For 10 crystals that contain silicon, the table gives the volume per atom and density of states near the Fermi level. These are calculated values, obtained with SCAN in VASP 6.6.1.

| crystal | structure | volume per atom (Å³) | DOS within 0.2 eV of the Fermi level (states/eV per atom) |
|---|---|---|---|
| Ni3Si | Cu3Au type | 10.259 | 0.53 |
| AlFe2Si | Heusler | 10.600 | 0.66 |
| WSiC2 | P-4m2 | 11.702 | 0.66 |
| TaWSiC | C2/m | 12.825 | 0.35 |
| HfCo2Si2 | I4/mmm | 12.860 | 0.41 |
| CoNiRuSi6 | I4mm | 13.252 | 0.30 |
| Pd3Si2 | P-3m1 | 14.668 | 0.46 |
| Al2Si | CdI2 type | 15.277 | 0.38 |
| YRh2Si2 | I4/mmm | 15.992 | 0.39 |
| YAl2Si2 | P-3m1 | 19.878 | 0.30 |

Of all the crystals listed, YAl2Si2 has the largest volume per atom (19.878 Å³) and Ni3Si the smallest (10.259 Å³). On the whole, a larger volume per atom goes with a lower density of states near the Fermi level, but not in every case. One exception is Pd3Si2, with a volume per atom of 14.668 Å³ and a density of states near the Fermi level of 0.46 states/eV per atom, compared with TaWSiC, with a volume per atom of 12.825 Å³ and a density of states near the Fermi level of 0.35 states/eV per atom. Its volume per atom is larger, but its density of states near the Fermi level is higher.